Table of band gaps for crystals of four elements

In the table, 6 crystals of four elements are listed together with their band gaps, obtained from AM05+SOC calculations performed in VASP. The crystal structures used here had previously been relaxed with PBE. The column of mean atomic mass is given for reference and follows from the formula alone.

```
crystal,band gap (eV),mean atomic mass (u)
ZnPbSeS (P3m1),0.84,95.90
MgPbSeS (P3m1),0.60,85.63
CdPbSeS (P3m1),0.48,107.66
SnPbSbP (R3m),0.00,119.66
SnPbAsP (R3m),0.00,107.95
SnPbBiP (R3m),0.00,141.47
```

For CdPbSeS and SnPbAsP, the mean atomic masses agree closely (107.66 u and 107.95 u), while the band gap is 0.48 eV for the first and 0.00 eV for the second. The band gaps roughly run against the mean atomic masses, with the smaller band gaps found mostly among the crystals of higher mean atomic mass. A counterexample is ZnPbSeS, whose mean atomic mass (95.90 u) is higher than that of MgPbSeS (85.63 u) but whose band gap (0.84 eV) is larger than the value for MgPbSeS (0.60 eV). Averaged over the 3 crystals that contain sulfur, the band gap is 0.64 eV. For the remaining crystals the mean is 0.00 eV.

Calculations of this kind do not show whether all of these crystals can be made, and some of them exist only on paper.